Table of calculated lattice parameter a and static permittivity for crystals of space group I4mm

We calculated the lattice parameter a and static permittivity of 9 crystals of space group I4mm using r2SCAN as implemented in the unnamed plane-wave code, and the results are collected in the following table.

```
crystal       a (Å)  static relative permittivity
BaCa3Cl4F4    5.705                            13
Ac4BrCl3O4    6.041                            13
Th4Se3SO4     5.688                            25
BaPb3O4       5.855                            16
Ac4Br3ClO4    6.073                            13
Cs2PtClF5     6.839                             7
Th4SeS3O4     5.646                            25
Cs4Ca4SbAs2P  7.398                            12
Ba4I2BrClF4   6.400                             9
```

- For the 5 crystals that contain chlorine, the mean static permittivity amounts to 11, whereas the other crystals have a mean of 20.
- The lattice parameter a tends to decrease as the static permittivity increases, so that crystals whose static permittivity is higher mostly show a smaller lattice parameter a.
- For BaPb3O4 and BaCa3Cl4F4 the tendency does not hold. With 16, the static permittivity of BaPb3O4 is higher than the 13 of BaCa3Cl4F4, yet its lattice parameter a, 5.855 Å, is larger than 5.705 Å.